# Calculated volume per atom, density and elastic constant C12 of crystals of the Cu3Au type

The following 7 crystals of the Cu3Au type were calculated with PET-MAD-S 1.6, using UPET. For each crystal the table shows the volume per atom, density and elastic constant C12.

| crystal | volume per atom (Å³) | density (g/cm³) | C12 (GPa) |
|---|---|---|---|
| Mg3Sn | 22.101 | 3.60 | 26.03 |
| MgCd3 | 21.135 | 7.10 | 38.15 |
| AlCu3 | 12.111 | 7.46 | 109.99 |
| Cu3Au | 13.121 | 12.26 | 111.83 |
| TaAg3 | 17.213 | 12.17 | 126.77 |
| HfIr3 | 15.352 | 20.42 | 161.83 |
| AgPt3 | 15.672 | 18.36 | 175.69 |

Crystals with a higher elastic constant C12 mostly have a higher density as well, though this is a tendency and not a strict rule. TaAg3 and Cu3Au go against this trend. TaAg3 has the higher elastic constant C12 of the two (126.77 GPa against 111.83 GPa), yet its density (12.17 g/cm³) is lower than that of Cu3Au (12.26 g/cm³). The elastic constant C12 is highest for AgPt3 (175.69 GPa) and lowest for Mg3Sn (26.03 GPa).